For 6 crystals of the Cu3Au type that contain platinum, Fermi velocity, maximum zone-centre phonon frequency without LO shift, minimum optical phonon frequency and lattice parameter a were calculated with LDA, using SIESTA 5.4.2.

```
crystal  mean Fermi velocity (×10⁵ m/s)  max. phonon at Γ, no LO shift (cm⁻¹)  min. optical phonon at Γ (cm⁻¹)   a (Å)
Au3Pt                              6.82                                 177.4                            99.87  4.0223
HgPt3                              4.06                                 186.5                           106.73  3.9757
AuPt3                              4.23                                 192.7                           118.72  3.9258
PdPt3                              3.16                                 219.6                           132.36  3.8775
Pd3Pt                              2.88                                 235.4                           144.01  3.8459
PtRh3                              4.26                                 246.8                           170.78  3.7920
```

The lattice parameter a is largest for Au3Pt, at 4.0223 Å, and smallest for PtRh3, at 3.7920 Å. The order by minimum optical phonon frequency is the exact reverse of the order by lattice parameter a, without exception.